**On the mean nearest-neighbour distance and surface energy of films with (100) faces**

In the table that follows, 17 films with (100) faces are listed together with their mean nearest-neighbour distance and surface energy. These values were not measured but calculated, with SevenNet-0 in SevenNet.

| crystal | crystal structure | film | mean nearest-neighbour distance (Å) | surface energy (J/m²) |
|---|---|---|---|---|
| Sc3CoC4(100) | Immm | 8.5 Å | 1.8429 | 1.760 |
| LaNi2B2C(100) | I4/mmm | 5.7 Å | 1.8462 | 1.313 |
| TiIrO4(100) | Cmmm | 6.4 Å | 1.9078 | 0.593 |
| TiNbO4(100) | Cmmm | 6.6 Å | 1.9200 | 0.694 |
| ZrTiO4(100) | Pmma | 3.9 Å | 1.9238 | 0.588 |
| Zr3Ti2N5(100) | C2/m | 14.2 Å | 2.1422 | 1.615 |
| FeCoNi(100) | I4mm | 4.9 Å | 2.4064 | 2.001 |
| AlIn2P3(100) | I-4m2 | 8.1 Å | 2.4519 | 0.596 |
| Ni3Pt(100) | C2/m | 4.2 Å | 2.4633 | 1.710 |
| PdRuGe2(100) | P2_1 | 9.7 Å | 2.5192 | 0.693 |
| LaRhSi3(100) | I4mm | 6.4 Å | 2.5305 | 0.972 |
| KMnP(100) | P4/nmm | 7.6 Å | 2.5509 | 0.583 |
| YCuAs2(100) | P4/nmm | 3.9 Å | 2.5677 | 0.773 |
| TaW(100) | P2/m | 6.6 Å | 2.5741 | 3.530 |
| Mn2Ga5(100) | P4/mbm | 13.0 Å | 2.5781 | 0.898 |
| V2Ga5(100) | P4/mbm | 9.0 Å | 2.5961 | 1.329 |
| MgPd2Pt5(100) | I4/mmm | 3.9 Å | 2.6877 | 1.534 |

Of all the crystals listed, TaW(100) had the highest surface energy and KMnP(100) the lowest. In this table, knowing the surface energy of a crystal said little about its mean nearest-neighbour distance.

With a surface energy of 0.593 J/m² for TiIrO4(100) and 0.596 J/m² for AlIn2P3(100), the two were almost equal in this respect, yet their mean nearest-neighbour distance differed clearly, at 1.9078 Å against 2.4519 Å. The mean surface energy was 0.625 J/m² for the 3 crystals that contain oxygen and 1.379 J/m² for the others.